What follows is a table of maximum gap near the Fermi level and change in volume per atom for 9 point defects in crystals that contain silicon, computed with PBE in GPAW.

```
crystal,crystal structure,defect,max. gap near the Fermi level (eV),change in volume (%)
BaAlSiH,P3m1,"25% P, +0.5% biaxial strain in the (0001) plane",0.5,-0.497
Si6GeC5,P31m,"N-doped, cell of 36 atoms",1.5,-0.374
Si,diamond,"Ga-doped, cell of 54 atoms",0.5,0.370
Si5Ge3,Cmm2,5% Ga,0.4,0.594
Si4Ge,R3m,"Al-doped, cell of 30 atoms",0.5,0.866
Si5SnC6,P3m1,"Ga-doped, cell of 36 atoms",0.9,1.142
SiGe,R3m,"Sb-doped, cell of 42 atoms",0.3,1.222
HfSiC2,P3m1,5.56% P,0.7,3.023
SiC,I-4m2,"25% B, +0.5% biaxial strain in the (001) plane",0.9,4.399
```

Of the crystals in the table, SiC with 25% B has the largest change in volume per atom (4.399 %) and BaAlSiH with 25% P the smallest change in volume per atom (-0.497 %). Knowing the change in volume per atom of a crystal here tells you little about its maximum gap near the Fermi level.